Point defects in crystals that contain zirconium: change in volume per atom and density of states near the Fermi level

We ran LDA in SIESTA on 14 point defects in crystals that contain zirconium. What came out is the change in volume per atom and density of states near the Fermi level you see in the table.

\begin{tabular}{lrrrr}
\hline
crystal & crystal structure & defect & change in volume (\%) & DOS within 0.4 eV of the Fermi level (states/eV per atom) \\
\hline
Zr2N & rutile & 12.5\% O & -0.17 & 0.517 \\
ZrTi3Nb2N6 & P4/mmm & 16.7\% C & 0.80 & 0.377 \\
ZrHfMo4 & F-43m & 6.25\% Cr & -1.23 & 0.612 \\
ZrMo2 & cubic Laves & 25\% Hf & -0.52 & 0.614 \\
Li2ZrRh4Bi & R-3m & 25\% Ag & 5.34 & 0.397 \\
Zr2AlN & P6\_3/mmc & 25\% O & -0.45 & 0.411 \\
ZrTi3Si4 & Pm & 12.5\% Al & 1.52 & 0.423 \\
Sr2ZrRuO6 & I4/m & 16.7\% F & 1.94 & 0.399 \\
ZrAl3 & I4/mmm & 8.33\% Zn & -0.71 & 0.269 \\
ZrWSb2Cl2 & P-6m2 & 25\% Se & 1.58 & 0.592 \\
ZrN & rock salt & 12.5\% V & -2.94 & 0.340 \\
ZrTiSe2S2 & P-3m1 & 12.5\% P & -1.08 & 0.229 \\
ZrMoS4 & P-6m2 & V-doped, cell of 24 atoms & -3.25 & 0.286 \\
ZrSnSe2S2 & P2/m & 12.5\% Cl, +3\% biaxial strain in the (100) plane & 1.68 & 0.233 \\
\hline
\end{tabular}

Compare the density of states near the Fermi level with the change in volume per atom. There's no clear pattern in this table. Split the table. The 3 crystals that contain molybdenum have a mean change in volume per atom of -1.67 %. The others have 0.68 %. For the change in volume per atom, the two ends are Li2ZrRh4Bi with 25% Ag at 5.34 % and V-doped ZrMoS4 at -3.25 %.